# Maximum shift of a host atom and outward shift of the neighbours for point defects in crystals that contain zinc

Below are the maximum shift of a host atom and outward shift of the neighbours of 13 point defects in crystals that contain zinc. All values were calculated at the PBE+D3(BJ) level with VASP.

| crystal | crystal structure | defect | max. shift of a host atom (Å) | mean outward shift of neighbours (Å) |
|---|---|---|---|---|
| Mg2ZnO3 | P-3m1 | Mg-on-Zn antisite, cell of 24 atoms | 0.03 | -0.03 |
| ZnO | rock salt | O vacancy, cell of 31 atoms | 0.08 | -0.08 |
| ZnSnSe2 | R3m | Sn-on-Se antisite (next to 3 Sn), cell of 28 atoms | 0.12 | -0.12 |
| ZnAl2SiO6 | P-3m1 | Al-on-Zn antisite, cell of 40 atoms | 0.15 | -0.15 |
| ZnIn2S4 | R3m | S vacancy (next to 3 In), cell of 27 atoms | 0.31 | -0.31 |
| Zn2NCl | P3m1 | Zn vacancy (3-fold site), +2% biaxial strain in the (0001) plane, cell of 35 atoms | 0.33 | 0.33 |
| ZnCuCl4 | P-4m2 | Zn vacancy, cell of 23 atoms | 0.42 | -0.21 |
| ZnSiN2 | R3m | Si vacancy, cell of 27 atoms | 0.49 | 0.49 |
| ZnI2O6 | P3 | I vacancy (site 2 of 2), cell of 26 atoms | 0.78 | 0.41 |
| MgZn2Sn3O6 | Pm | Sn vacancy (site 3 of 3), cell of 23 atoms | 0.89 | 0.29 |
| ZnSnTeSe | R3m | Te-on-Sn antisite, cell of 28 atoms | 0.94 | 0.03 |
| ZnPbTeSe | R3m | Te-on-Pb antisite, cell of 28 atoms | 1.04 | -0.08 |
| ZnCdP2S6 | C2 | P vacancy, cell of 29 atoms | 1.68 | -0.38 |

Of the crystals listed, the Si vacancy in ZnSiN2 has the largest outward shift of the neighbours, at 0.49 Å, while the P vacancy in ZnCdP2S6 has the smallest, at -0.38 Å. Comparing the outward shift of the neighbours with the maximum shift of a host atom across the table, no consistent relation emerges.